Calculations with HSE06+D3 in VASP gave the density, mean nearest-neighbour distance and effective electron mass shown here for 10 crystals that contain fluorine.

| crystal | structure | density (g/cm³) | mean nearest-neighbour distance (Å) | electron mass (mₑ) |
|---|---|---|---|---|
| CF4 | C2/c | 2.178 | 1.325 | 0.7 |
| TiP2O6F2 | P-3m1 | 2.852 | 1.546 | 1.4 |
| SnH22C16Br6N2F2 | P-1 | 2.360 | 1.325 | 2.3 |
| H2SeC10O2F4 | P-1 | 2.191 | 1.315 | 1.0 |
| PbH3F | Pnma | 4.638 | 1.841 | 0.5 |
| PH2C8OF3 | P-1 | 1.831 | 1.304 | 3.4 |
| H3CF | P2_1/c | 1.240 | 1.151 | 1.1 |
| TiAs2O6F2 | P-3m1 | 3.513 | 1.686 | 1.0 |
| GeH3F | P2_1/c | 2.295 | 1.575 | 0.6 |
| MoH3F3 | R3m | 4.465 | 1.767 | 2.6 |

The table shows a tendency for the mean nearest-neighbour distance to be larger in crystals whose density is higher. An exception is TiP2O6F2: its density is higher than that of GeH3F (2.852 g/cm³ against 2.295 g/cm³), but its mean nearest-neighbour distance is smaller (1.546 Å against 1.575 Å).